Calculated Fermi velocity, density and density of states near the Fermi level for crystals of two elements

The table lists the Fermi velocity, density and density of states near the Fermi level of 10 crystals of two elements. All values were calculated with LDA in VASP.

```
crystal	structure	mean Fermi velocity (×10⁵ m/s)	density (g/cm³)	DOS within 0.2 eV of the Fermi level (states/eV per atom)
Ge3Sn	Fm-3m	12.23	6.943	0.5
TiCu	Pmma	2.87	7.009	1.1
BiI	rock salt	10.94	7.880	0.8
Ag2Cl	CdI2 type	9.24	7.954	0.2
Ce3In	Cu3Au type	1.26	8.954	3.5
NiCu2	Immm	4.91	9.712	0.5
FeCo3	Cu3Au type	2.37	9.947	2.0
CoPd	R-3m	3.54	11.081	1.1
CuRh	P3m1	3.53	11.210	1.0
Ru2N	R-3m	4.75	11.258	1.0
```

In most cases a higher Fermi velocity goes with a lower density of states near the Fermi level. This is a tendency, not a law. Not every pair fits. For Ge3Sn the Fermi velocity is 12.23 ×10⁵ m/s and the density of states near the Fermi level is 0.5 states/eV per atom. For Ag2Cl they are 9.24 ×10⁵ m/s and 0.2 states/eV per atom. The density of states near the Fermi level of Ge3Sn is higher, although its Fermi velocity is higher. The density of states near the Fermi level ranges from 0.2 states/eV per atom for Ag2Cl to 3.5 states/eV per atom for Ce3In.